Calculated bulk modulus, volume per atom and longitudinal speed of sound for crystals of space group P4/mmm

Take 18 crystals of space group P4/mmm. Their bulk modulus, volume per atom and longitudinal speed of sound were worked out with MACE-MPA-0 in MACE 0.3.16, and that is what the table shows.

| crystal | bulk modulus (GPa) | volume per atom (Å³) | longitudinal speed of sound (km/s) |
|---|---|---|---|
| ScNbC2 | 228.3 | 11.932 | 8.804 |
| TaVC2 | 332.1 | 10.196 | 7.507 |
| ZrNbN2 | 291.7 | 11.637 | 7.430 |
| Rb2TaNbO6 | 168.9 | 13.655 | 6.969 |
| BaHf2SnO6 | 167.4 | 14.570 | 5.785 |
| AlCu2Mo | 178.6 | 13.259 | 5.697 |
| ZrCrRu2 | 200.0 | 15.506 | 5.558 |
| ZrHfPb2O6 | 166.0 | 14.636 | 5.548 |
| Li5HfAs2N | 74.0 | 14.658 | 5.411 |
| Ta4Co2WMo | 246.9 | 15.618 | 4.941 |
| Ni2PdPt | 199.6 | 13.323 | 4.848 |
| Fe2NiCuPt4 | 214.6 | 13.878 | 4.632 |
| CuIr | 217.2 | 13.305 | 4.369 |
| MnGe3TeSe3 | 61.4 | 23.035 | 4.287 |
| CuPt | 171.4 | 13.847 | 4.054 |
| AlAg | 76.7 | 16.763 | 3.774 |
| MgCd | 36.7 | 21.686 | 3.147 |
| SrSnPb2 | 33.4 | 31.087 | 2.611 |

If you run down the column, SrSnPb2 has the largest volume per atom at 31.087 Å³, and TaVC2 has the smallest at 10.196 Å³. Looking across the table, a higher bulk modulus tends to come with a smaller volume per atom. Compare Ta4Co2WMo with Rb2TaNbO6. The bulk modulus is higher for Ta4Co2WMo (246.9 GPa against 168.9 GPa), but the volume per atom of Ta4Co2WMo is larger (15.618 Å³ against 13.655 Å³).